We calculated the mean nearest-neighbour distance, minimum optical phonon frequency, Young's modulus and density of 15 crystals that contain carbon with SevenNet-0, using SevenNet 0.13.0, and collected the results in the table.

| crystal | structure | mean nearest-neighbour distance (Å) | min. optical phonon at Γ (cm⁻¹) | Young's modulus (GPa) | density (g/cm³) |
|---|---|---|---|---|---|
| TiMoCN | Cm | 2.0365 | 56.79 | 144.6 | 6.4 |
| Si3SnC4 | R3m | 1.8260 | 41.56 | 44.7 | 4.1 |
| GePb4C3 | P-43m | 2.4169 | 39.27 | 38.5 | 8.6 |
| Zr4CN | P2/c | 2.2733 | 75.15 | 133.2 | 6.3 |
| Zr4CN3 | C2/m | 2.3060 | 130.28 | 290.3 | 6.9 |
| FePbCO2 | P4/mmm | 2.0887 | -146.61 | 93.5 | 8.6 |
| TiTa3Cr2C6 | P3 | 2.0352 | 80.04 | 124.2 | 9.6 |
| RuW2MoC4 | Pmm2 | 2.1750 | 53.69 | 223.0 | 12.1 |
| AlC2N | P222_1 | 1.6835 | 224.45 | 258.9 | 3.3 |
| Ti4CN3 | C2/m | 2.1237 | 138.66 | 389.8 | 5.2 |
| Zr4AlInC2 | P-6m2 | 2.5139 | 47.01 | 116.2 | 6.1 |
| Ti3Ta3Si2C4 | P3m1 | 2.2428 | 48.66 | 223.5 | 8.7 |
| SiSnC2 | R3m | 1.9976 | 173.68 | 232.2 | 5.2 |
| Ti4CN2 | I4/mmm | 2.0609 | 203.34 | 402.1 | 5.0 |
| Li3LaSeC | P3m1 | 2.3737 | 88.21 | 89.5 | 4.3 |

- Compare the minimum optical phonon frequency and Young's modulus columns: a higher minimum optical phonon frequency tends to go with a higher Young's modulus.
- An exception is Li3LaSeC: its minimum optical phonon frequency is higher than that of Ti3Ta3Si2C4 (88.21 cm⁻¹ against 48.66 cm⁻¹), yet its Young's modulus is lower (89.5 GPa against 223.5 GPa).
- Take one more pair, TiTa3Cr2C6 and RuW2MoC4. The minimum optical phonon frequency is 80.04 cm⁻¹ for TiTa3Cr2C6 and 53.69 cm⁻¹ for RuW2MoC4, so TiTa3Cr2C6 has the higher minimum optical phonon frequency. Still, the Young's modulus of TiTa3Cr2C6 (124.2 GPa) is lower than that of RuW2MoC4 (223.0 GPa).
- Start with the extremes: the Young's modulus is highest for Ti4CN2, at 402.1 GPa, and lowest for GePb4C3, at 38.5 GPa.
- Averaged over the 6 crystals that contain nitrogen, the Young's modulus is 269.8 GPa. The remaining crystals average 131.7 GPa.

The table lists imaginary frequencies as negative numbers. If one appears, the structure is not stable in this form.